## Density of states near the Fermi level, density and lattice parameter a: calculated values for crystals of the WC type

The table lists the density of states near the Fermi level, density and lattice parameter a of 9 crystals of the WC type, calculated with LAK in VASP. Unlike the calculated properties, the mean atomic mass requires nothing beyond the formula.

| crystal | DOS within 0.2 eV of the Fermi level (states/eV per atom) | density (g/cm³) | mean atomic mass (u) | a (Å) |
|---|---|---|---|---|
| HfAl | 0.98 | 8.5 | 102.7 | 3.1073 |
| VSe | 0.89 | 6.8 | 65.0 | 3.3451 |
| CrN | 0.74 | 6.7 | 33.0 | 2.6927 |
| MoN | 0.57 | 8.8 | 55.0 | 2.8892 |
| WP | 0.36 | 12.2 | 107.4 | 3.2488 |
| MoC | 0.19 | 8.5 | 54.0 | 2.9340 |
| WC | 0.12 | 15.5 | 97.9 | 2.9221 |
| HfS | 0.06 | 10.0 | 105.3 | 3.4139 |
| TaN | 0.02 | 14.6 | 97.5 | 2.9595 |

There is a general tendency for the mean atomic mass to be higher where the lattice parameter a is larger. The tendency does not hold for VSe and HfAl. The lattice parameter a of VSe, 3.3451 Å, is larger than that of HfAl, 3.1073 Å, but its mean atomic mass, 65.0 u, is lower than the 102.7 u of HfAl. Although the lattice parameter a of MoC (2.9340 Å) is close to that of TaN (2.9595 Å), the mean atomic mass of MoC is 54.0 u, clearly different from the 97.5 u of TaN.